In this section I turn to 12 crystals that contain sodium. Their maximum zone-centre phonon frequency without LO shift and minimum optical phonon frequency, as listed below, come from calculations with SevenNet-l3i5 that I carried out in SevenNet 0.13.0.

| crystal | max. phonon at Γ, no LO shift (cm⁻¹) | min. optical phonon at Γ (cm⁻¹) |
|---|---|---|
| NaLiTa2O6 (R32) | 899.45 | -121 |
| NaNb2BiO6 (Fm-3m) | 792.34 | -144 |
| Na2WO4 (spinel) | 873.56 | 82 |
| Na2InSn (F-43m) | 134.64 | 45 |
| NaLiY2S4 (Cm) | 316.35 | 92 |
| Na6SiO (P-6m2) | 311.11 | -206 |
| NaO (Immm) | 780.37 | 155 |
| NaScTi2O6 (I-42m) | 804.71 | -221 |
| Na2PbO2 (C2/c) | 489.67 | -98 |
| Na2BeO2 (I4/mmm) | 1479.10 | 125 |
| NaNbAl2O6 (P4mm) | 879.88 | -92 |
| NaLiTa2O6 (Cmmm) | 870.85 | -192 |

For these crystals, maximum zone-centre phonon frequency without LO shift and minimum optical phonon frequency seem to vary independently of one another. The maximum zone-centre phonon frequency without LO shift hardly distinguishes NaNb2BiO6 from NaO, being 792.34 cm⁻¹ and 780.37 cm⁻¹ respectively. Their minimum optical phonon frequency does: -144 cm⁻¹ for NaNb2BiO6, 155 cm⁻¹ for NaO. A negative frequency in the table below is my shorthand for an imaginary one, and its presence tells us that this form of the structure is unstable. Some of these crystals exist only on paper, and calculations of this kind cannot settle whether all of them can be made.